**Computed formation energy, density and volume per atom for crystals of three elements**

For 12 crystals of three elements, the formation energy, density and volume per atom were calculated with RPBE using SIESTA 5.4.2, and the results are collected in the table below. The column for the mean atomic mass is derived from the formula of each crystal rather than from the calculations.

| crystal | formation energy (eV/atom) | density (g/cm³) | volume per atom (Å³) | mean atomic mass (u) |
|---|---|---|---|---|
| Cd3SeC (Pmmm) | 0.4352 | 6.262 | 22.711 | 85.64 |
| NiCu4Ag (Cm) | 0.1046 | 8.773 | 13.273 | 70.12 |
| VNi3Si8 (Cmmm) | -0.1515 | 4.372 | 14.297 | 37.64 |
| Ni3RuSi8 (Cmmm) | -0.2755 | 4.900 | 14.172 | 41.82 |
| BaAgBi (P6_3/mmc) | -0.7186 | 7.038 | 35.720 | 151.39 |
| La3AlN (Pm-3m) | -0.7766 | 5.575 | 27.266 | 91.54 |
| TiNiSi (P-62m) | -0.7928 | 5.483 | 13.593 | 44.88 |
| Zr3Ti2Si3 (P6_3/mcm) | -0.8517 | 5.244 | 17.956 | 56.71 |
| ScAlN2 (I4_1/amd) | -1.4776 | 4.028 | 10.302 | 24.99 |
| Ti2GeO6 (C2) | -2.4422 | 2.680 | 18.199 | 29.37 |
| Ti3WO8 (Cmmm) | -2.6221 | 5.656 | 11.143 | 37.95 |
| ScNbO4 (P2/c) | -2.9923 | 4.594 | 12.160 | 33.64 |

- Among these crystals, the volume per atom is largest for BaAgBi (35.720 Å³) and smallest for ScAlN2 (10.302 Å³).
- As a general tendency, rather than a rule, the crystals with a higher mean atomic mass are also those with a larger volume per atom.
- NiCu4Ag departs from this tendency: its mean atomic mass is higher than that of Ti2GeO6 (70.12 u against 29.37 u), yet its volume per atom is smaller (13.273 Å³ against 18.199 Å³).